For 10 crystals that contain gallium, the bulk modulus, Poisson's ratio and density were calculated with MACE 0.3.16 at the MACE-MPA-0 level and are given in the table.

| crystal | bulk modulus (GPa) | Poisson's ratio | density (g/cm³) |
|---|---|---|---|
| LuGa3O6 (R3) | 175.0 | 0.3263 | 7.355 |
| ScAlGaBiO6 (R3) | 139.5 | 0.2915 | 6.555 |
| Ga2W (P6_3/mmc) | 133.6 | 0.3925 | 10.902 |
| GaInN2 (P3m1) | 117.0 | 0.2747 | 6.380 |
| Li2GaInO4 (P2/m) | 106.8 | 0.2672 | 5.324 |
| AlGa2BP3N (Pm) | 74.8 | 0.2767 | 3.716 |
| GaIn2AsP2 (Cm) | 64.2 | 0.3044 | 4.715 |
| GaIn4As4P (I-4m2) | 56.7 | 0.3168 | 5.117 |
| Ga2In2SbAs2P (Pmm2) | 53.5 | 0.2943 | 5.108 |
| Ga2In2Sb3P (Amm2) | 47.6 | 0.3072 | 5.218 |

The density is highest for Ga2W (10.902 g/cm³) and lowest for AlGa2BP3N (3.716 g/cm³). Crystals with a higher density mostly also have a higher bulk modulus. This does not hold for Ga2In2Sb3P and AlGa2BP3N: Ga2In2Sb3P has the higher density of the two, 5.218 g/cm³ compared with 3.716 g/cm³, while its bulk modulus of 47.6 GPa is lower than the 74.8 GPa of AlGa2BP3N. Separating the 5 crystals that contain phosphorus from the others gives mean densities of 4.775 g/cm³ and 7.303 g/cm³, respectively. Not all of these crystals are necessarily possible to make, and this is not shown by calculations of this kind. Some exist only on paper.